The shear modulus and longitudinal speed of sound in this table came from SevenNet-0 calculations run in SevenNet 0.13.0, one for each of the 13 crystals that contain cobalt.

| crystal | structure | shear modulus (GPa) | longitudinal speed of sound (km/s) |
|---|---|---|---|
| CoCuMo2 | P4/mmm | 40.52 | 6.01 |
| CoRuSi2 | P2_1 | 54.68 | 5.98 |
| MgFeCo2 | Heusler | 49.61 | 5.94 |
| CoRuSi2 | P4/mmm | 43.45 | 5.90 |
| Al3CoRh2 | P-3m1 | 39.45 | 5.65 |
| Co3Ni5Ru2 | P-6m2 | 53.33 | 5.54 |
| Al5CoCuIrRu2 | Pm | 50.86 | 5.45 |
| Ta2VCo6Ni3 | R3m | 57.60 | 5.24 |
| AlCo2Mo | P4/mmm | 40.17 | 4.87 |
| Nb2MnCoSb2 | R3m | 32.82 | 4.83 |
| FeCo3 | P2/m | 80.91 | 4.75 |
| Ta3Co3SiGe2 | P-6 | 41.88 | 4.51 |
| Ba2CoReO6 | Fm-3m | 31.27 | 4.38 |

We looked for a link between shear modulus and longitudinal speed of sound and, for these crystals, did not find a clear one. Looking down the longitudinal speed of sound column, CoCuMo2 came out on top with 6.01 km/s, while Ba2CoReO6 was at the other end with 4.38 km/s. Among the 4 crystals that contain ruthenium, the average longitudinal speed of sound was 5.72 km/s, against 5.13 km/s among all the others.